For 10 crystals of space group Pm, the density and volume per atom were computed with PBEsol using VASP, and the results are given in the table. Unlike the other columns, the mean atomic mass is derived from the formula rather than from the calculations.

| crystal | mean atomic mass (u) | density (g/cm³) | volume per atom (Å³) |
|---|---|---|---|
| CoPdPt2Si4 | 83 | 9.983 | 13.886 |
| CuAg2Sn | 99 | 9.834 | 16.802 |
| Ni2Ru2SiGe3 | 71 | 8.700 | 13.492 |
| Pb8TeSe3S4 | 134 | 8.079 | 27.624 |
| TiPd3Si3Ge | 66 | 7.319 | 14.862 |
| Ni3PdSi3Ge | 55 | 7.093 | 12.858 |
| TaNbAs2O10 | 42 | 6.041 | 11.461 |
| ZnSnO2 | 54 | 6.028 | 14.882 |
| AlGa2In5P8 | 62 | 4.390 | 23.364 |
| CuSiH2O4 | 20 | 4.328 | 7.561 |

Values of the density extend from 9.983 g/cm³ in the case of CoPdPt2Si4 to 4.328 g/cm³ in the case of CuSiH2O4. In most cases, a crystal with a higher mean atomic mass than another also has the higher density of the two.

Against this tendency, the density of Pb8TeSe3S4 is lower than that of CoPdPt2Si4, 8.079 g/cm³ as opposed to 9.983 g/cm³, even though Pb8TeSe3S4 has the higher mean atomic mass of the two (134 u as opposed to 83 u). Between the two, Pb8TeSe3S4 has the heavier atoms yet the lower density. The reason is the space they fill: 27.624 Å³ per atom for Pb8TeSe3S4 and 13.886 Å³ for CoPdPt2Si4. The comparison of AlGa2In5P8 with TaNbAs2O10 also runs against the tendency. With a mean atomic mass of 62 u, compared with 42 u for TaNbAs2O10, AlGa2In5P8 has the higher mean atomic mass of the two, but its density is lower: 4.390 g/cm³ against 6.041 g/cm³. Volume per atom explains why AlGa2In5P8 is less dense than TaNbAs2O10 even with heavier atoms. The values are 23.364 Å³ for AlGa2In5P8 and 11.461 Å³ for TaNbAs2O10. Averaged over the 3 crystals that contain oxygen, the density is 5.466 g/cm³. The remaining crystals give a mean of 7.914 g/cm³.